I ran HSE06 calculations in VASP for 15 crystals that contain mercury, and the table collects their minimum direct gaps. All structures come from an earlier relaxation with r2SCAN. The mean atomic mass is not a calculated result. It follows from the formula. I can't tell from these calculations whether all of the crystals can be made. Some of them have so far only been described on paper.

| crystal | minimum direct gap (eV) | mean atomic mass (u) |
|---|---|---|
| Zn5HgSe2S4 (P3m1) | 1.9 | 67.8 |
| CaHgO2 (R-3m) | 4.3 | 68.2 |
| ZnCdHgS3 (P3m1) | 1.5 | 79.1 |
| ZnHgSeS (Pmm2) | 1.1 | 94.3 |
| AlHgAsSe (R3m) | 1.1 | 95.4 |
| ZnHgSe2 (Cm) | 0.9 | 106.0 |
| Mg3Hg2Te5 (I-4m2) | 1.4 | 111.2 |
| AgHgSI (Pmma) | 2.3 | 116.9 |
| HgCdSe2 (P3m1) | 0.6 | 117.7 |
| ZnCdHgTe3 (P3m1) | 0.9 | 126.9 |
| Zn2CdHg3Te6 (P3m1) | 0.6 | 134.2 |
| Cd2HgTe3 (Imm2) | 0.9 | 134.7 |
| HgCdTe2 (P3m1) | 0.5 | 142.1 |
| HgCdTe2 (Pmc2_1) | 0.7 | 142.1 |
| Hg4PbTe4Se (R3m) | 0.2 | 159.9 |

The largest minimum direct gap in the table belongs to CaHgO2 (4.3 eV), the smallest to Hg4PbTe4Se (0.2 eV). I see a general tendency for a higher mean atomic mass to go with a smaller minimum direct gap. AgHgSI does not fit the trend. Compared with ZnHgSeS, its mean atomic mass is higher (116.9 u against 94.3 u), while its minimum direct gap is larger (2.3 eV against 1.1 eV).